Calculated density, lattice parameter a and lattice parameter b of crystals of space group Pmmm that contain iridium

Calculated values (PET-OMAD-S, UPET 0.3.1) of the density, lattice parameter a and lattice parameter b are tabulated for 6 crystals of space group Pmmm that contain iridium. The mean atomic mass is not a calculated result. It follows from the formula.

| crystal | mean atomic mass (u) | density (g/cm³) | a (Å) | b (Å) |
|---|---|---|---|---|
| PdIr | 149.3 | 17.42 | 2.725 | 3.8237 |
| RhIr | 147.6 | 17.79 | 2.692 | 3.8062 |
| AgIrRu2 | 125.6 | 14.59 | 2.691 | 3.8334 |
| Al3CuPtIr | 88.6 | 9.18 | 2.831 | 4.1627 |
| Al6PtIr2 | 82.4 | 8.04 | 2.795 | 4.2741 |
| Al5Ir | 54.5 | 6.07 | 2.859 | 3.8275 |

The lattice parameter b of Al6PtIr2, 4.2741 Å, is the largest lattice parameter b in the table. At the other end stands RhIr with 3.8062 Å. The density and the lattice parameter b tend to move in opposite directions. Al3CuPtIr and Al5Ir run against this. Al3CuPtIr has the higher density (9.18 g/cm³ against 6.07 g/cm³), but its lattice parameter b, 4.1627 Å, is larger than the 3.8275 Å of Al5Ir. The 3 crystals that contain aluminium have a mean lattice parameter b of 4.0881 Å, the others one of 3.8211 Å.